## Crystals that contain gallium: volume per atom, density of states near the Fermi level and density

SIESTA 5.4.2 calculations at the RPBE level gave the volume per atom, density of states near the Fermi level and density of the 20 crystals that contain gallium listed here. Mean atomic masses are taken from the formula and were not calculated.

| crystal | structure | mean atomic mass (u) | volume per atom (Å³) | DOS within 0.2 eV of the Fermi level (states/eV per atom) | density (g/cm³) |
|---|---|---|---|---|---|
| Ga2SbP | P3m1 | 73 | 26.6 | 0.1 | 4.56 |
| GaB2Sb3 | P3m1 | 76 | 22.9 | 0.1 | 5.52 |
| Ga2PN | P3m1 | 46 | 16.9 | 0.1 | 4.54 |
| GaIn2As2N | P3m1 | 77 | 24.1 | 0.1 | 5.32 |
| Ca2GaAuO4 | P4/mmm | 51 | 14.4 | 0.1 | 5.92 |
| BaSrGa8 | C2/m | 78 | 23.8 | 0.3 | 5.47 |
| Ga2Au | antifluorite | 112 | 20.9 | 0.3 | 8.93 |
| Zn4GaAuOs2 | R-3m | 114 | 15.1 | 0.4 | 12.49 |
| Zn4GaCdOs2 | R-3m | 103 | 15.4 | 0.4 | 11.09 |
| MgZn4GaOs2 | R-3m | 92 | 15.1 | 0.4 | 10.13 |
| Zn4GaHgOs2 | R-3m | 114 | 15.4 | 0.4 | 12.32 |
| BaGa4Au3 | P4/mmm | 126 | 23.5 | 0.4 | 8.90 |
| Ga2Pt | antifluorite | 112 | 18.7 | 0.4 | 9.88 |
| LaAlGaAu3 | P2/m | 138 | 21.0 | 0.5 | 10.89 |
| BaGa4Cu3 | P4/mmm | 76 | 20.3 | 0.5 | 6.20 |
| AlGaO3 | cubic perovskite | 29 | 10.1 | 0.5 | 4.74 |
| BaGa4Ag3 | P4/mmm | 92 | 24.2 | 0.5 | 6.34 |
| GaAs | NiAs type | 72 | 20.9 | 0.5 | 5.76 |
| GaAs | rock salt | 72 | 20.6 | 0.6 | 5.82 |
| Cr3GaN | Pm-3m | 48 | 11.4 | 1.1 | 6.96 |

The density ranges from 4.54 g/cm³ for Ga2PN to 12.49 g/cm³ for Zn4GaAuOs2. Mean atomic mass and density mostly rise together here. One exception: GaIn2As2N has a higher mean atomic mass than Cr3GaN (77 u against 48 u), while its density is lower (5.32 g/cm³ against 6.96 g/cm³). GaIn2As2N is less dense than Cr3GaN although its atoms are heavier, because they take up more room: 24.1 Å³ per atom against 11.4 Å³. Density is mean atomic mass divided by volume per atom, so this accounts for the difference.